**Crystals of space group P-43m: elastic constant C44, lattice parameter a and Debye temperature**

The table gives elastic constant C44, lattice parameter a and Debye temperature of 7 crystals of space group P-43m. These are calculated values, obtained with SevenNet-0 in SevenNet.

```
crystal   C44 (GPa)  a (Å)  elastic Debye temperature (K)
Ga4PN3         51.3   4.83                         387.56
ZnCd3Se4       18.8   6.09                         176.16
Ga4Sb3P        19.2   6.03                         196.13
BeCu3Te4        6.9   5.83                          87.16
Ga4As3P        34.1   5.68                         286.20
Ge3C5         177.3   4.34                         717.69
ZnCd3Te4       14.5   6.52                         143.05
```

Ge3C5 has the highest elastic constant C44 in the table, at 177.3 GPa. BeCu3Te4 has the lowest, at 6.9 GPa. Every crystal holds the same rank in elastic constant C44 as in Debye temperature.